**Computed maximum zone-centre phonon frequency without LO shift and bulk modulus for a set of crystals that contain platinum**

Calculated values (MACE-MPA-0, MACE 0.3.16) of the maximum zone-centre phonon frequency without LO shift and bulk modulus for 15 crystals that contain platinum follow. No calculation lies behind the mean atomic mass. The formula fixes it.

```
crystal       structure  mean atomic mass (u)  max. phonon at Γ, no LO shift (cm⁻¹)  bulk modulus (GPa)
MgCoPt2O4          P2/m                 67.17                                490.81                 130
CoNi6PtSi4           Pm                 59.88                                370.12                 186
Pt2SiGe          P2_1/c                122.72                                353.74                 165
CoPtSi2            P2_1                 77.55                                340.95                 207
Al4CoPt            I422                 60.32                                324.78                 131
TiPt2SnS8          C2/m                 67.77                                324.38                  42
MgHfFe2Pt2         Imm2                117.44                                298.45                 174
Ti5Ni4Pt4Ge3         Pm                 92.02                                267.00                 141
Fe2Ni3Pt3          C2/m                109.13                                265.59                 207
Fe2Ni5Pt           Cmmm                 75.03                                256.67                 215
Ni6Pt              C2/m                 78.18                                256.31                 217
MnNi3Pt3Ru         P4mm                114.67                                232.75                 223
Mn2PtRuSb2       Pmn2_1                108.26                                200.50                  70
In2Cd3Pt3          Pmm2                144.01                                173.58                  99
PdPtTe4          Pca2_1                135.32                                135.57                  66
```

Of all entries, MnNi3Pt3Ru has the highest bulk modulus, at 223 GPa, and TiPt2SnS8 the lowest, at 42 GPa. Sorting by mean atomic mass gives no recognisable order in bulk modulus.

Caution: not every crystal here is known to be makeable, and some exist only on paper.